We compute the band gaps of 7 crystals of space group P3m1 that contain lead with r2SCAN+rVV10, using VASP, and collect the results in the table. The crystal structures stem from an earlier r2SCAN relaxation. The formula alone fixes the mean atomic mass, so the calculations do not affect it.

```
crystal      mean atomic mass (u)  band gap (eV)
Ge6SnPb                        95          0.000
Zr2HfPb3O9                     75          3.465
Zr2HfPb3Se9                   113          0.392
Si2GePbO8                      39          1.311
CdPbSeS                       108          0.790
Zr2HfPb3S9                     85          1.039
Si3Ge4Sn8Pb                    96          0.000
```

Replacing the element by the next one down its group, as in Zr2HfPb3O9 3.465 eV, Zr2HfPb3S9 1.039 eV, Zr2HfPb3Se9 0.392 eV, decreases the band gap each time. A larger band gap tends to go with a lower mean atomic mass in this set. An exception is CdPbSeS, whose band gap of 0.790 eV is larger than that of Ge6SnPb (0.000 eV), while its mean atomic mass, 108 u, is higher than that of Ge6SnPb, 95 u. The mean band gap reaches 1.632 eV among the 3 crystals that contain zirconium and 0.525 eV among the rest.